**Results for crystals that contain germanium: effective hole mass and minimum direct gap**

This table lists the effective hole mass and minimum direct gap of 11 crystals that contain germanium, as calculated with LDA in CP2K.

| crystal | hole mass (mₑ) | minimum direct gap (eV) |
|---|---|---|
| ScGeBiTe4 (R3m) | 0.2 | 0.7 |
| Si11Ge (P3m1) | 0.2 | 1.4 |
| SiGe11 (P3m1) | 0.1 | 0.4 |
| ZrTiGe2O6 (P4/mmm) | 1.5 | 1.4 |
| Ge2N2O (Imm2) | 1.4 | 3.6 |
| Si9Ge (I-4) | 0.2 | 1.2 |
| Si2Ge (Imma) | 0.2 | 0.9 |
| SiGe5 (P2_1) | 0.3 | 0.7 |
| SiGe (P-6m2) | 0.2 | 0.7 |
| SiGe (P-3m1) | 0.2 | 0.8 |
| SiGe9 (R3m) | 0.1 | 0.4 |

The 8 crystals that contain silicon have a mean minimum direct gap of 0.8 eV, the others one of 1.9 eV. Crystals with a larger minimum direct gap mostly have a larger effective hole mass as well. One exception is Si11Ge: its minimum direct gap is larger than that of SiGe5 (1.4 eV against 0.7 eV), yet its effective hole mass is smaller (0.2 mₑ against 0.3 mₑ).